Calculated minimum optical phonon frequency, mean nearest-neighbour distance and maximum zone-centre phonon frequency without LO shift of crystals that contain tin

Using UPET 0.3.1 with PET-OMat-S, we calculated the minimum optical phonon frequency, mean nearest-neighbour distance and maximum zone-centre phonon frequency without LO shift of 6 crystals that contain tin. Here are the numbers.

| crystal | structure | min. optical phonon at Γ (cm⁻¹) | mean nearest-neighbour distance (Å) | max. phonon at Γ, no LO shift (cm⁻¹) |
|---|---|---|---|---|
| MnAlCoSn | F-43m | 100.2 | 2.7019 | 268.7 |
| Si5Ge2SnC4 | Pmm2 | 81.8 | 2.0667 | 700.8 |
| HfGe3Sn2S9 | Cmmm | −215.1 | 2.5320 | 392.1 |
| Ni3Sn | Fm-3m | 160.6 | 2.5642 | 230.0 |
| Mo2GeSnO8 | P4/mmm | −112.8 | 2.1573 | 629.7 |
| LiScAuSn | F-43m | 105.1 | 2.9044 | 327.7 |

On the whole, the maximum zone-centre phonon frequency without LO shift goes down as the mean nearest-neighbour distance goes up: where the mean nearest-neighbour distance is larger, the maximum zone-centre phonon frequency without LO shift is mostly lower. For LiScAuSn against Ni3Sn it works the other way: the larger mean nearest-neighbour distance belongs to LiScAuSn (2.9044 Å against 2.5642 Å), but the maximum zone-centre phonon frequency without LO shift of LiScAuSn is higher (327.7 cm⁻¹ against 230.0 cm⁻¹). Imaginary phonon frequencies are written as negative values here. If the table has any, the structure is unstable in this form.